## Table of minimum direct gaps for crystals that contain hafnium

The table lists minimum direct gaps for 6 crystals that contain hafnium, calculated with HSE06 in the unnamed code. Structures were relaxed beforehand with PBEsol. The mean atomic mass is derived from the composition alone, not from the calculations.

| crystal | minimum direct gap (eV) | mean atomic mass (u) |
|---|---|---|
| HfO2 (rutile) | 5.7 | 70.16 |
| Hf3GeO8 (C2) | 6.0 | 61.34 |
| ZrHfO4 (P4/mmm) | 5.0 | 55.62 |
| Zr3HfO8 (R-3m) | 5.4 | 48.35 |
| ZrHfGe2O8 (C222) | 4.8 | 45.25 |
| HfSi4PbN8 (Pm) | 2.3 | 43.58 |

The mean atomic mass and the minimum direct gap tend to increase together across the table. The trend breaks for HfO2 and Hf3GeO8. Although the mean atomic mass of HfO2 is higher, at 70.16 u against 61.34 u, its minimum direct gap of 5.7 eV is smaller than the 6.0 eV of Hf3GeO8. Hf3GeO8 has the largest minimum direct gap in the table, 6.0 eV, and HfSi4PbN8 the smallest, 2.3 eV.